Calculations with PBEsol in Quantum ESPRESSO yielded the elastic constant C44, shear modulus, band gap and volume per atom of 17 crystals of space group P-3m1, which are listed below. The band gaps reported here were calculated with PBEsol, which usually yields values smaller than those measured.

| crystal | C44 (GPa) | shear modulus (GPa) | band gap (eV) | volume per atom (Å³) |
|---|---|---|---|---|
| IrRu | 129 | 180.86 | 0.00 | 13.7 |
| KTlBr2 | 12 | 7.02 | 3.06 | 35.1 |
| Mg3P2 | 33 | 30.11 | 1.12 | 19.2 |
| Ba3SeS2 | 34 | 24.89 | 1.90 | 33.0 |
| NaLi2LaSb2 | 36 | 33.19 | 0.26 | 23.8 |
| HfTi2N3 | 214 | 185.19 | 0.00 | 10.0 |
| Pb3SeS2 | 50 | 32.07 | 0.17 | 26.5 |
| Sn3Te2S | 51 | 30.53 | 0.00 | 28.3 |
| Rb2PdC2 | 5 | 14.96 | 1.52 | 25.8 |
| Be2CdN2 | 39 | 72.00 | 1.32 | 8.9 |
| GeSn | 21 | 21.37 | 0.00 | 28.6 |
| In3Te2S | 18 | 14.12 | 0.00 | 26.4 |
| Al3NiCu2 | 56 | 62.33 | 0.00 | 12.4 |
| AlGa2InO6 | 99 | 75.23 | 2.19 | 10.7 |
| Sc2Ga3InN6 | 94 | 107.87 | 1.41 | 10.5 |
| SrCa2N2 | 49 | 30.38 | 1.65 | 18.1 |
| SrAl2Si2 | 35 | 38.87 | 0.00 | 22.1 |

Crystals with a higher elastic constant C44 tend to have a higher shear modulus as well. One departure from the trend involves Sn3Te2S and Be2CdN2: Sn3Te2S has the higher elastic constant C44 of the two (51 GPa versus 39 GPa) but the lower shear modulus (30.53 GPa versus 72.00 GPa). Separating the 4 crystals that contain nitrogen from the others gives mean values of the elastic constant C44 of 99 GPa and 45 GPa, respectively.